## A table of crystals that contain tin with their elastic constant C12, density, volume per atom and elastic constant C11

The following table holds 10 crystals that contain tin. For each of them the elastic constant C12, density, volume per atom and elastic constant C11 were calculated with PET-MAD-S 1.6+D3(BJ), and the program used was UPET 0.3.1.

```
crystal,C12 (GPa),density (g/cm³),volume per atom (Å³),C11 (GPa)
Zn4SnSe2S3 (R3m),41.36,4.648,22.7,90
GeSnSe2S2 (P3m1),49.97,5.020,22.8,116
HfSnSe3S (P3m1),31.02,6.265,25.0,118
SnSe2 (CdI2 type),39.51,5.869,26.1,107
ZnSnPbSe4 (I-4),38.83,5.473,30.7,40
MgSn2Br6 (P-31m),25.00,4.408,31.0,45
Sn2AsP (R3m),23.93,4.528,31.5,75
SnPbAsP (R3m),22.94,5.460,32.8,69
SnPbSbP (R3m),20.63,5.503,36.1,54
SnPbBiP (R3m),18.08,6.297,37.3,45
```

The elastic constant C12 ranges from 18.08 GPa for SnPbBiP up to 49.97 GPa for GeSnSe2S2. On the whole, the elastic constant C12 is lower where the volume per atom is larger, although this is a tendency and not a strict rule. One exception: GeSnSe2S2 has a larger volume per atom than Zn4SnSe2S3 (22.8 Å³ against 22.7 Å³), while its elastic constant C12 is higher (49.97 GPa against 41.36 GPa). Although ZnSnPbSe4 and MgSn2Br6 are nearly equal in volume per atom, at 30.7 Å³ and 31.0 Å³, they differ clearly in elastic constant C12, at 38.83 GPa and 25.00 GPa. Consider the series SnPbAsP 22.94 GPa, SnPbSbP 20.63 GPa, SnPbBiP 18.08 GPa. Here one element is replaced by the next one down its group, and each time the elastic constant C12 decreases.